### Computed densities, crystals of three elements

Scope: 10 crystals of three elements. Quantities: densities. Method: PBEsol, run in VASP 6.6.1. The mean atomic mass is not a calculated result. It follows from the chemical formula.

```
crystal	structure	mean atomic mass (u)	density (g/cm³)
K2MgF4	I4/mmm	25	2.88
GeAsO3	Fm-3m	39	5.63
Ca3AsP	Pm-3m	45	2.44
TaIrO4	Cmmm	73	10.77
CaAgAs	P6_3/mmc	74	5.69
TiW2Si3	Cm	83	9.64
AsTe3H	R-3	92	6.70
ZrHfSe4	P2_1/c	98	6.64
Hf2SiC	P4/mmm	99	10.70
Pt8Bi2Te	P4/mmm	191	17.59
```

- Most crystals with a higher density also show a higher mean atomic mass.
- Compare TaIrO4 and ZrHfSe4. The density is 10.77 g/cm³ for TaIrO4 and 6.64 g/cm³ for ZrHfSe4, and the mean atomic mass is 73 u for TaIrO4 and 98 u for ZrHfSe4. The crystal with the higher density thus has the lower mean atomic mass, against the tendency.
- Volume per atom: 24.41 Å³ for ZrHfSe4, 11.23 Å³ for TaIrO4. This explains why ZrHfSe4 is less dense than TaIrO4 despite its heavier atoms, as density equals mean atomic mass over volume per atom.